Calculated shear modulus, density, formation energy and volume per atom of crystals that contain gallium

This table holds the shear modulus, density, formation energy and volume per atom that I calculated for 14 crystals that contain gallium. The calculations were done with MACE-MPA-0 in MACE 0.3.16.

| crystal | structure | shear modulus (GPa) | density (g/cm³) | formation energy (eV/atom) | volume per atom (Å³) |
|---|---|---|---|---|---|
| Ca2GaAuO4 | P4/mmm | 33 | 6.3 | -1.83 | 13.530 |
| Lu3GaN4 | Pm-3m | 126 | 10.7 | -1.37 | 12.591 |
| BaSrGa2As2 | Pm | 21 | 5.2 | -0.72 | 27.549 |
| AlGaPN | Cm | 47 | 3.8 | -0.59 | 15.367 |
| Al4GaAs4P | R3m | 36 | 3.7 | -0.47 | 22.887 |
| ScGa4Mo2 | I4/mmm | 59 | 7.4 | -0.31 | 16.430 |
| AlGaSbP | Pmm2 | 33 | 4.2 | -0.29 | 24.826 |
| GaInAs2 | Cm | 24 | 5.2 | -0.28 | 26.823 |
| Ga2In4Sb2AsP3 | Cm | 24 | 5.0 | -0.20 | 27.886 |
| Ga2B3P3N2 | Cm | 36 | 3.9 | -0.18 | 12.565 |
| GaSb | zinc blende | 25 | 5.3 | -0.16 | 29.837 |
| GaB2AsN4 | Pm | 71 | 5.0 | -0.12 | 9.172 |
| Nb15Ga | Pm-3m | 19 | 8.4 | -0.04 | 17.984 |
| Ga8PN7 | Fm-3m | 72 | 6.7 | 0.10 | 10.687 |

The volume per atom and the shear modulus tend to move in opposite directions: a larger volume per atom usually comes with a lower shear modulus. GaSb and Nb15Ga are an exception. GaSb has the larger volume per atom (29.837 Å³ against 17.984 Å³). Yet its shear modulus is higher, at 25 GPa against 19 GPa.